Results for crystals that contain sodium: density and volume per atom

We start with 14 crystals that contain sodium. Their density and volume per atom were calculated with MACE-MPA-0 in MACE, and the table shows the results. Do not mistake the mean atomic mass for a computed property, because it comes straight from the formula of each crystal.

```
crystal                     density (g/cm³)  mean atomic mass (u)  volume per atom (Å³)
NaLaBiI (P4/mmm)                       5.74                 124.4                 35.97
NaCdCl3 (cubic perovskite)             2.82                  48.4                 28.50
NaMg (Pmmn)                            1.40                  23.6                 28.00
NaYSe2 (R-3m)                          4.26                  67.5                 26.28
NaGaCd2 (F-43m)                        5.83                  79.4                 22.63
Na2Li4InSb (R-3m)                      3.07                  38.8                 20.97
Na3Zr3In2C2 (P-4m2)                    4.91                  59.6                 20.19
NaSbO2 (C2/c)                          4.56                  44.2                 16.08
NaBiH6 (R-3)                           3.42                  29.8                 14.45
NaScZr2O6 (P4/mmm)                     4.16                  34.6                 13.83
NaNbO3 (Amm2)                          4.14                  32.8                 13.14
NaNbO3 (R3m)                           4.15                  32.8                 13.12
NaScZr2O6 (I-42m)                      4.41                  34.6                 13.05
NaGaO2 (P6_3/mmc)                      4.07                  31.2                 12.73
```

The density follows the mean atomic mass fairly well here. In most pairs of crystals, the one with the higher mean atomic mass also has the higher density. One exception is worth pointing out: NaCdCl3 has a higher mean atomic mass than NaNbO3 (R3m) (48.4 u against 32.8 u), but its density is lower, 2.82 g/cm³ compared with 4.15 g/cm³.

The lower density of NaCdCl3 compared with NaNbO3 (R3m) comes from the larger space its atoms occupy, 28.50 Å³ per atom against 13.12 Å³. This is enough to overcome the heavier atoms of NaCdCl3, because density is simply mass per atom divided by volume per atom. Of all the crystals in the table, NaGaCd2 has the highest density, at 5.83 g/cm³, and NaMg the lowest density, at 1.40 g/cm³.